### Calculated density, density of states near the Fermi level and Fermi velocity of crystals that contain platinum

Here we have 12 crystals that contain platinum. For each one the table gives the density, density of states near the Fermi level and Fermi velocity. These are calculated values, from HSE06 runs in the unnamed plane-wave code.

```
crystal     structure  density (g/cm³)  DOS within 0.2 eV of the Fermi level (states/eV per atom)  mean Fermi velocity (×10⁵ m/s)
PtSn        NiAs type           12.934                                                       0.31                            11.7
Pt2Si          I4/mmm           15.102                                                       0.20                            12.6
PdPt2          I4/mmm           18.343                                                       1.20                             4.8
PdPt           P4/mmm           16.776                                                       1.14                             4.6
AgPt3          I4/mmm           18.477                                                       0.91                             3.9
Pt2Rh          I4/mmm           18.690                                                       1.30                             4.7
PtRu        CsCl type           16.935                                                       0.85                             6.3
AgPt           P4/nmm           15.522                                                       0.43                             7.9
PdPtSi   half-Heusler           11.980                                                       0.38                             7.5
Pt2WMo         P4/mmm           18.482                                                       0.55                             5.4
AlPt        CsCl type           12.805                                                       0.27                            11.3
Al2PtIr       Heusler           13.192                                                       0.50                             6.0
```

- Start with the extremes. Pt2Rh has the highest density in the table, at 18.690 g/cm³. PdPtSi has the lowest, at 11.980 g/cm³.
- There is a trend here. As the density goes up, the density of states near the Fermi level tends to go up too. Expect some exceptions.
- The trend does not hold for every pair. Compare Pt2Si with PdPtSi. The density of Pt2Si is 15.102 g/cm³, that of PdPtSi is 11.980 g/cm³. But the density of states near the Fermi level of Pt2Si is lower, at 0.20 states/eV per atom against 0.38 states/eV per atom.
- Take PdPt2 and Pt2WMo. By density they are almost twins, at 18.343 g/cm³ and 18.482 g/cm³. By density of states near the Fermi level they differ clearly, at 1.20 states/eV per atom and 0.55 states/eV per atom.